## Point defects in crystals that contain silicon and their distance to the site's neighbours and change in volume per atom

The table lists 11 point defects in crystals that contain silicon. For each, it gives the distance to the site's neighbours and change in volume per atom. All values were calculated with MACE-MPA-0 in MACE 0.3.16.

| crystal | crystal structure | defect | mean distance to neighbours (Å) | change in volume (%) |
|---|---|---|---|---|
| Si2C | P-3m1 | Sn-doped, cell of 24 atoms | 2.9287 | 18.67 |
| TiSi2 | Cmcm | Al-doped, cell of 30 atoms | 2.7704 | 0.22 |
| CaSi | Cmcm | 6.25% Sb | 2.7098 | 1.41 |
| PtSi | Pnma | Al-doped, cell of 32 atoms | 2.6556 | 0.20 |
| SiGe3Sn2 | P3m1 | 12.5% In | 2.6323 | 0.64 |
| Si | I4_1/amd | In-doped, +1% biaxial strain in the (001) plane, cell of 54 atoms | 2.5362 | 0.93 |
| VCoSi | half-Heusler | 25% Pd | 2.4883 | 4.09 |
| SiC | wurtzite | 25% Al, −0.5% biaxial strain in the (0001) plane | 1.9743 | 2.27 |
| SiGeSn2O8 | Cmmm | Al-doped, cell of 24 atoms | 1.9461 | −3.86 |
| In2Si2O7 | C2/m | 25% Nb | 1.8824 | 6.06 |
| Si3N4 | I-43d | C-doped, cell of 28 atoms | 1.7981 | 1.03 |

The top value of the change in volume per atom belongs to Sn-doped Si2C: 18.67 %. The bottom value belongs to Al-doped SiGeSn2O8: −3.86 %. There is no clear trend between the distance to the site's neighbours and the change in volume per atom. High and low values are mixed.